# Calculated mean nearest-neighbour distance and band gap for sheets that contain gallium

The mean nearest-neighbour distance and band gap given here for 18 sheets that contain gallium were obtained by calculation, using PBEsol as implemented in VASP 6.6.1.

```
crystal         mean nearest-neighbour distance (Å)  band gap (eV)
Al2Ga4Se5S                                     2.40          2.221
Ga3In3Se4S2                                    2.46          1.795
AlGaIn4Se6                                     2.53          1.745
Ga4TeSe3                                       2.47          1.594
Al3GaTe2Se2                                    2.53          1.512
AlGa3Te2Se2                                    2.51          1.413
AlGaTeSe                                       2.51          1.361
Ga3Tl3Te2Se4                                   2.57          0.528
Ga2Sb2Te3S3                                    2.45          0.443
AlGaPBr                                        2.46          0.439
Ga3As2N                                        2.01          0.255
Ga2InSb3Te3Se6                                 2.76          0.233
VGaGeC                                         2.23          0.000
GaCuTe2                                        2.48          0.000
Ga2Sb2Te5S                                     2.76          0.000
AlGa2Sb3Te9                                    2.84          0.000
V3Ga2InGe3C3                                   2.25          0.000
GaAgSeS                                        2.42          0.000
```

Comparing the mean nearest-neighbour distance with the band gap across the table, no clear pattern appears. Ga3In3Se4S2 and Ga2Sb2Te3S3 are a useful pair to compare. Their mean nearest-neighbour distance is nearly equal, 2.46 Å and 2.45 Å, while the band gap differs clearly, 1.795 eV and 0.443 eV.